# A table of Fermi velocity and lattice parameter a for crystals of the CsCl type that contain silicon

We calculated the Fermi velocity and lattice parameter a of 6 crystals of the CsCl type that contain silicon using PBE as implemented in CP2K. The table below collects the values. The mean atomic mass in the table was not a result of the calculations. It followed directly from the chemical formula.

| crystal | mean atomic mass (u) | mean Fermi velocity (×10⁵ m/s) | a (Å) |
|---|---|---|---|
| CoSi | 43.5 | 2.7 | 2.786 |
| NiSi | 43.4 | 6.9 | 2.841 |
| OsSi | 109.2 | 8.5 | 2.955 |
| IrSi | 110.2 | 3.3 | 2.997 |
| MoSi | 62.0 | 4.5 | 3.051 |
| PtSi | 111.6 | 9.2 | 3.079 |

No crystal in the table exceeded the lattice parameter a of PtSi, which came to 3.079 Å, and none fell below the 2.786 Å of CoSi. Crystals with a higher mean atomic mass mostly had a larger lattice parameter a as well. Not every pair followed this tendency. CoSi had the higher mean atomic mass (43.5 u against 43.4 u for NiSi), yet its lattice parameter a was smaller: 2.786 Å against 2.841 Å.